Calculated maximum gap near the Fermi level and substitution energy of aluminium-doped crystals

For 6 aluminium-doped crystals, we calculated the maximum gap near the Fermi level and substitution energy with r2SCAN+D3(BJ)-ATM in the unnamed plane-wave code, and the results are collected in the table below.

```
crystal,crystal structure,defect,max. gap near the Fermi level (eV),substitution energy (eV)
Mg2Zn2Hg3Te7,Cm,"Al-doped, cell of 28 atoms",0.9,0.9
BeSnAsP,Cc,"Al-doped, cell of 32 atoms",1.0,0.5
In4CdP4S,R3m,"Al-doped, cell of 40 atoms",1.1,-0.6
GaAgSe2,I-42d,"Al-doped, cell of 40 atoms",1.0,-0.8
La2MgGeO6,R-3,"Al-doped, cell of 40 atoms",4.8,-1.3
MgInAg2F7,Imma,"Al-doped, cell of 44 atoms",1.9,-4.3
```

Across the table, substitution energy and maximum gap near the Fermi level broadly move in opposite directions. Exceptions do occur. Al-doped In4CdP4S has a higher substitution energy than Al-doped GaAgSe2 (-0.6 eV against -0.8 eV), yet its maximum gap near the Fermi level is larger (1.1 eV against 1.0 eV).

All defects considered are neutral. Their energies are given for atoms exchanged with the pure elements.